Table of shear modulus and bulk modulus for crystals of space group Pm

I have now computed shear modulus and bulk modulus for 11 crystals of space group Pm with PET-OMat-S, running UPET 0.3.1, and the results are collected in the following table.

```json
[
  {"crystal": "Ba2Mg3ZrHfCo2", "shear modulus (GPa)": 19.9, "bulk modulus (GPa)": 38},
  {"crystal": "Al3Ga4InSb8", "shear modulus (GPa)": 26.4, "bulk modulus (GPa)": 44},
  {"crystal": "Al3In5Sb6P2", "shear modulus (GPa)": 23.7, "bulk modulus (GPa)": 45},
  {"crystal": "In3Ni3Sn2", "shear modulus (GPa)": 19.2, "bulk modulus (GPa)": 71},
  {"crystal": "ZrHf2PdSi4", "shear modulus (GPa)": 50.0, "bulk modulus (GPa)": 123},
  {"crystal": "ZrHfNi2Si4", "shear modulus (GPa)": 59.2, "bulk modulus (GPa)": 140},
  {"crystal": "AlGa3In2N6", "shear modulus (GPa)": 84.3, "bulk modulus (GPa)": 148},
  {"crystal": "Co6NiRh", "shear modulus (GPa)": 95.7, "bulk modulus (GPa)": 153},
  {"crystal": "LiPd3Pt6", "shear modulus (GPa)": 59.0, "bulk modulus (GPa)": 190},
  {"crystal": "VCo8Si2Ge", "shear modulus (GPa)": 96.0, "bulk modulus (GPa)": 208},
  {"crystal": "FeCo2PtB4", "shear modulus (GPa)": 108.0, "bulk modulus (GPa)": 283}
]
```

On the whole, a higher bulk modulus is mostly found in the crystals whose shear modulus is higher. The trend does not hold for Al3Ga4InSb8 and In3Ni3Sn2. Although the shear modulus of Al3Ga4InSb8 is higher (26.4 GPa compared with 19.2 GPa), its bulk modulus of 44 GPa is lower than the 71 GPa of In3Ni3Sn2.

The 4 crystals that contain cobalt have a mean shear modulus of 79.9 GPa, while the others average 46.0 GPa. FeCo2PtB4 comes out with the highest shear modulus in the table, 108.0 GPa, while the lowest shear modulus, 19.2 GPa, belongs to In3Ni3Sn2.